### Minimum direct gap and effective electron mass for a set of sheets that contain oxygen

VASP was used to compute the minimum direct gap and effective electron mass of 13 sheets that contain oxygen with r2SCAN+rVV10. The table collects the results.

```
crystal            form  minimum direct gap (eV)  electron mass (mₑ)
Tl2O           2 layers                    1.057               0.158
Bi2BrClO2  single layer                    3.577               0.267
CdH2O2         3 layers                    2.450               0.325
ZnPbO2         3 layers                    1.656               0.373
GeO        single layer                    2.762               0.396
Hg2MoO4        2 layers                    2.441               0.442
SnPb3O4    single layer                    2.857               0.467
WMoO6      single layer                    2.562               0.518
PbO            4 layers                    2.046               0.586
B2O3       single layer                    6.890               0.655
MoO3           3 layers                    3.160               0.683
ZnGeSn2O4      2 layers                    1.629               0.888
NbSn2BiO6      2 layers                    2.507               1.262
```

The effective electron mass and the minimum direct gap vary here without a clear connection. 3 crystals in the table contain tin. Their mean effective electron mass is 0.872 mₑ. For the rest, it is 0.440 mₑ.